Minimum optical phonon frequency and Young's modulus of crystals of space group R3m

Below are 12 crystals of space group R3m with their minimum optical phonon frequency and Young's modulus, each calculated with PET-MAD-S 1.6+D3(BJ) using UPET.

| crystal | min. optical phonon at Γ (cm⁻¹) | Young's modulus (GPa) |
|---|---|---|
| Zn2BeHg2Te5 | 18.2 | 52.20 |
| In5Sb3P2 | 26.9 | 60.12 |
| ScBiTeSe2 | 44.3 | 63.63 |
| Al4GaSb5 | 33.5 | 68.39 |
| AlGa3Sb3As | 40.3 | 82.10 |
| AlGaSbAs | 58.1 | 85.46 |
| Al2Ga5As5P2 | 37.0 | 106.80 |
| Ga5AsP4 | 51.8 | 119.79 |
| ScInN2 | 106.3 | 128.72 |
| VAlC2 | 197.8 | 177.91 |
| AlGa3TlN5 | 51.3 | 228.80 |
| TiSiC2 | 197.6 | 256.80 |

- VAlC2 has the highest minimum optical phonon frequency in the table (197.8 cm⁻¹), and Zn2BeHg2Te5 has the lowest (18.2 cm⁻¹).
- Where the Young's modulus is higher, the minimum optical phonon frequency is mostly higher as well.
- Al2Ga5As5P2 runs against this: its Young's modulus is higher than that of ScBiTeSe2 (106.80 GPa against 63.63 GPa), but its minimum optical phonon frequency is lower (37.0 cm⁻¹ against 44.3 cm⁻¹).
- AlGa3TlN5 and AlGaSbAs also deviate. The Young's modulus of AlGa3TlN5 is higher (228.80 GPa against 85.46 GPa), but its minimum optical phonon frequency, 51.3 cm⁻¹, is lower than the 58.1 cm⁻¹ of AlGaSbAs.